Density of states near the Fermi level and density for crystals of space group P-6m2

For a first look at crystals of space group P-6m2, the table shows the density of states near the Fermi level and density of 7 of them, as calculated with r2SCAN+D3(BJ) in VASP. The mean atomic mass in the table is not a result of the calculations. It follows directly from the chemical formula.

| crystal | mean atomic mass (u) | DOS within 0.2 eV of the Fermi level (states/eV per atom) | density (g/cm³) |
|---|---|---|---|
| Ti2WS6 | 52.44 | 0.284 | 4.552 |
| AgGaS2 | 60.43 | 0.345 | 4.401 |
| ReTeS | 115.29 | 0.808 | 9.042 |
| NbReTe2S2 | 99.74 | 0.934 | 7.477 |
| TiMoS4 | 45.34 | 0.268 | 4.085 |
| NbTeS | 84.19 | 1.099 | 6.148 |
| TaWSe2S2 | 97.81 | 0.415 | 8.143 |

The density runs from 4.085 g/cm³ for TiMoS4 up to 9.042 g/cm³ for ReTeS. There is a tendency here: a higher density usually goes along with a higher mean atomic mass.

Ti2WS6 and AgGaS2 go against this. With 4.552 g/cm³, Ti2WS6 has the higher density (for AgGaS2 it is 4.401 g/cm³), but the mean atomic mass of Ti2WS6, 52.44 u, is lower than that of AgGaS2, 60.43 u. Why is AgGaS2 the less dense of the two, even though its atoms are heavier? Each atom takes up more room: 22.80 Å³ against 19.13 Å³ for Ti2WS6. Density is the mean atomic mass divided by the volume per atom, so the extra room more than makes up for the extra mass. The crystals that contain tellurium, 3 in all, have a mean density of 7.556 g/cm³, while the other crystals have a mean of 5.295 g/cm³.